Bulk modulus, longitudinal speed of sound, transverse speed of sound and mean nearest-neighbour distance across crystals of space group I222

For each of 6 crystals of space group I222, we calculated the bulk modulus, longitudinal speed of sound, transverse speed of sound and mean nearest-neighbour distance with MACE-MPA-0, using MACE 0.3.16.

| crystal | bulk modulus (GPa) | longitudinal speed of sound (km/s) | transverse speed of sound (km/s) | mean nearest-neighbour distance (Å) |
|---|---|---|---|---|
| ZrTi2NbGe4O16 | 160 | 7.1 | 3.428 | 1.9374 |
| Hf2Ti4SiGeO16 | 176 | 6.9 | 3.313 | 1.9052 |
| Na4ZnCdS4 | 27 | 3.9 | 2.020 | 2.5610 |
| LiCuAg6O4 | 76 | 3.7 | 1.623 | 2.0953 |
| Cs4VInP4 | 22 | 2.8 | 1.320 | 2.8152 |
| Cs4MnCoS4 | 18 | 2.7 | 1.356 | 2.7798 |

Of all the crystals in the table, Cs4VInP4 has the largest mean nearest-neighbour distance (2.8152 Å) and Hf2Ti4SiGeO16 has the smallest mean nearest-neighbour distance (1.9052 Å). In this set, a larger mean nearest-neighbour distance generally comes with a lower bulk modulus, although the relation is not strict. The rule does not hold for every pair. Although Cs4VInP4 has the larger mean nearest-neighbour distance (2.8152 Å, compared with 2.7798 Å for Cs4MnCoS4), its bulk modulus of 22 GPa is higher than the 18 GPa of Cs4MnCoS4. Calculations of this kind do not show whether all of these crystals can be made, and some of them exist only on paper.